**Calculated values: density, maximum zone-centre phonon frequency without LO shift and volume per atom of crystals that contain arsenic**

For 6 crystals that contain arsenic, the density, maximum zone-centre phonon frequency without LO shift and volume per atom were computed with LDA using SIESTA 5.4.2, and the results are given in the table. Unlike the other columns, the mean atomic mass is derived from the formula rather than from the calculations.

| crystal | structure | density (g/cm³) | max. phonon at Γ, no LO shift (cm⁻¹) | mean atomic mass (u) | volume per atom (Å³) |
|---|---|---|---|---|---|
| GaAs | rock salt | 6.5 | 128.09 | 72.3 | 18.567 |
| Mg2AsI | R3m | 3.4 | 349.37 | 62.6 | 30.444 |
| InAsO4 | Cmmm | 6.3 | 762.35 | 42.3 | 11.111 |
| ScTaAl2As2 | F222 | 7.3 | 403.87 | 71.6 | 16.353 |
| InAs | wurtzite | 5.7 | 221.26 | 94.9 | 27.779 |
| K2ZnHgAs2 | P-6m2 | 5.2 | 220.04 | 82.3 | 26.401 |

Of the crystals listed, ScTaAl2As2 has the highest density, at 7.3 g/cm³, and Mg2AsI has the lowest, at 3.4 g/cm³. As a rule, though with some exceptions, the volume per atom is smaller for crystals whose density is higher. Compared with InAsO4, GaAs has a higher density (6.5 g/cm³ versus 6.3 g/cm³) but a larger volume per atom (18.567 Å³ versus 11.111 Å³), contrary to the general pattern. The density of a crystal is its mean atomic mass over its volume per atom, and with u and Å³ as units a factor of 1.6605 converts the result to g/cm³.

With LDA, calculated volumes tend to be slightly too small, which makes densities slightly too high.